Crystals that contain aluminium and their computed mean nearest-neighbour distance and minimum direct gap

We calculated mean nearest-neighbour distance and minimum direct gap for 13 crystals that contain aluminium. The method was r2SCAN, and the program was VASP.

| crystal | structure | mean nearest-neighbour distance (Å) | minimum direct gap (eV) |
|---|---|---|---|
| AlBN2 | Pca2_1 | 1.67 | 5.289 |
| GaAlN2 | P-6m2 | 1.91 | 2.405 |
| SrHfAl2O6 | I-42m | 1.98 | 3.714 |
| ScAl3In4N8 | Pm | 1.99 | 1.430 |
| LaSc2AlO6 | R3 | 2.00 | 4.851 |
| LaSc2AlO6 | P-3m1 | 2.10 | 3.621 |
| Sc2AlInN4 | P4mm | 2.13 | 0.816 |
| AlPSe4 | I-4 | 2.25 | 1.996 |
| YAlN2 | P4/mmm | 2.28 | 0.958 |
| AlAuSeS | Cc | 2.32 | 2.325 |
| Al3GaAs3P | R3m | 2.42 | 1.853 |
| AlGa3Ag4Se8 | C2 | 2.47 | 1.013 |
| AlGaSbAs | P3m1 | 2.51 | 0.688 |

Of all entries, AlGaSbAs has the largest mean nearest-neighbour distance (2.51 Å). AlBN2 has the smallest (1.67 Å). Sorting by the minimum direct gap roughly sorts the crystals by the mean nearest-neighbour distance in reverse. One exception involves Al3GaAs3P and Sc2AlInN4. Of the two, Al3GaAs3P has the larger minimum direct gap, 1.853 eV to 0.816 eV. Its mean nearest-neighbour distance, at 2.42 Å, is larger than the 2.13 Å of Sc2AlInN4.